### Calculated minimum optical phonon frequency, volume per atom and maximum zone-centre phonon frequency without LO shift for crystals of space group R3m

The table lists the minimum optical phonon frequency, volume per atom and maximum zone-centre phonon frequency without LO shift of 15 crystals of space group R3m, all calculated with LDA in SIESTA.

```
crystal     min. optical phonon at Γ (cm⁻¹)  volume per atom (Å³)  max. phonon at Γ, no LO shift (cm⁻¹)
Sb2Te2Se                              57.52                 29.60                                   180
In4TeSe2S                             22.13                 28.84                                   255
Mg2AsBr                               42.40                 27.72                                   336
MgCdSe2                               41.82                 26.34                                   296
Ga2TeSe                               50.28                 26.15                                   301
InTlP2                                43.14                 26.00                                   322
BiP                                  118.81                 24.48                                   198
PbAs2Te2S2                           -36.70                 24.00                                   230
Cd2Sn2Se3S                            55.55                 23.52                                   215
Ga2SeS                                65.21                 21.88                                   346
Zn2SeS                                56.53                 20.55                                   318
ReTeS                                105.98                 19.69                                   385
InBAsP                                72.86                 18.96                                   729
WS2                                  301.59                 16.94                                   438
InGaZnO4                              88.41                 11.44                                   654
```

The volume per atom ranges from 11.44 Å³ for InGaZnO4 to 29.60 Å³ for Sb2Te2Se. On the whole, the crystals with the larger volume per atom have the lower maximum zone-centre phonon frequency without LO shift. Compare Mg2AsBr and Cd2Sn2Se3S. The volume per atom of Mg2AsBr is larger, 27.72 Å³ against 23.52 Å³, but its maximum zone-centre phonon frequency without LO shift is higher: 336 cm⁻¹ against 215 cm⁻¹. In this table, a negative frequency marks an imaginary mode. An imaginary mode tells us that the structure is not stable in this form.